### Lattice parameter c, shear modulus and lattice parameter b across crystals of space group P1 that contain sulfur

The table lists the lattice parameter c, shear modulus and lattice parameter b of 7 crystals of space group P1 that contain sulfur, all calculated with PBEsol in the unnamed plane-wave code.

```
crystal       c (Å)  shear modulus (GPa)   b (Å)
AlTlCu2SeS3   6.703                26.47  5.4785
AlGaCu2SeS3   6.500                35.23  5.3413
Zn2Cd4Te5S    8.839                17.41  7.5627
Ag2H6SeSO10   8.032                 8.16  5.5781
AlInCu2SeS3   6.655                29.24  5.4408
ZnGa2CdCu2S6  6.598                31.75  6.5758
Pb2BiSb3S6O6  8.245                23.92  7.9756
```

Ag2H6SeSO10 has the lowest shear modulus of the set and AlGaCu2SeS3 the highest, with 8.16 GPa and 35.23 GPa. A larger lattice parameter c usually goes with a lower shear modulus, although the trend is not strict. Zn2Cd4Te5S and Ag2H6SeSO10 run against this trend: Zn2Cd4Te5S has the larger lattice parameter c (8.839 Å against 8.032 Å), yet its shear modulus is higher, 17.41 GPa against 8.16 GPa. Down one group of the periodic table, with only one element changing, the shear modulus falls at each step: AlGaCu2SeS3 35.23 GPa, AlInCu2SeS3 29.24 GPa, AlTlCu2SeS3 26.47 GPa.